For 8 films that contain sulfur, the ionisation energy and band gap were computed with PBE0@PBE using GPAW 26.7.0, and the results are given in the table. The crystal structures were relaxed beforehand with PBE.

```
crystal            crystal structure    film  ionisation energy (eV)  band gap (eV)
Ge5Te3SeS(010)                    Cm   6.2 Å                    5.55            1.7
PtS(101)                    P4_2/mmc   9.2 Å                    6.76            2.0
Cd3TeSeS(100)                   Imm2   8.9 Å                    6.33            2.6
Cd4SeS3(010)                      Cm   8.5 Å                    7.05            3.3
Zn3CdSe2S2(11-20)               P3m1  10.0 Å                    6.77            3.3
CdZnS2(11-20)                    R3m   6.0 Å                    7.09            3.7
Mg3TeSeS(11-20)                 P3m1   8.6 Å                    6.61            3.8
MgZnSeS(11-20)                  P3m1   8.1 Å                    7.27            4.3
```

There is a general tendency for the band gap to be larger when the ionisation energy is higher. The tendency does not hold for Cd4SeS3(010) and Mg3TeSeS(11-20): Cd4SeS3(010) has the higher ionisation energy of the two, 7.05 eV against 6.61 eV, but its band gap, 3.3 eV, is smaller than that of Mg3TeSeS(11-20), 3.8 eV. Of the crystals listed, MgZnSeS(11-20) has the highest ionisation energy, at 7.27 eV, and Ge5Te3SeS(010) has the lowest, at 5.55 eV. The band gap of PtS(101) is 2.0 eV, that of Zn3CdSe2S2(11-20) is 3.3 eV, even though their ionisation energy is nearly identical (6.76 eV and 6.77 eV).